Effective hole mass and effective electron mass for a set of sheets that contain sulfur

The values of effective hole mass and effective electron mass in this table are calculated, not measured. They come from LDA runs in GPAW for 8 sheets that contain sulfur. The crystal structures had been relaxed with PBE+D3(BJ) before these calculations.

```
crystal	form	hole mass (mₑ)	electron mass (mₑ)
GeSn2Se4S2	single layer	0.367	0.34
TiSn2S6	2 layers	0.303	0.97
SnSeS	3 layers	0.442	0.35
As2S3	2 layers	0.921	1.35
Sb6Te8S	2 layers	0.215	0.09
Sn2SeS3	3 layers	0.467	0.36
GaInS2	3 layers	2.731	0.19
GeSn3Se4S4	2 layers	0.607	0.34
```

GaInS2 has the largest effective hole mass in the table, at 2.731 mₑ. Sb6Te8S has the smallest, at 0.215 mₑ. In this set, the effective hole mass does not follow the effective electron mass in any clear way. Split the table into the 5 crystals that contain tin and the rest. The mean effective hole mass is 0.437 mₑ for the first group and 1.289 mₑ for the second.